## Calculated density and volume per atom of crystals that contain chromium

The table below lists the density and volume per atom of 7 crystals that contain chromium, calculated with rigid-ion Morse in LAMMPS. Mean atomic masses are included for reference. They follow from the formula and are not outputs of the calculations.

| crystal | structure | density (g/cm³) | mean atomic mass (u) | volume per atom (Å³) |
|---|---|---|---|---|
| CrFeO3 | R-3 | 5.35 | 31.2 | 9.668 |
| CrFe3Co2O8 | R-3m | 5.33 | 33.2 | 10.364 |
| CrFeCoO4 | Imma | 5.25 | 33.0 | 10.420 |
| Cr2NiO4 | spinel | 5.12 | 32.4 | 10.498 |
| MgCr4CoO8 | F-43m | 4.72 | 29.9 | 10.540 |
| MgCr2O4 | spinel | 4.32 | 27.5 | 10.554 |
| CaCr2O4 | spinel | 4.06 | 29.7 | 12.163 |

Ordering the table by volume per atom yields the sequence obtained by density, read backwards, with no crystal out of place.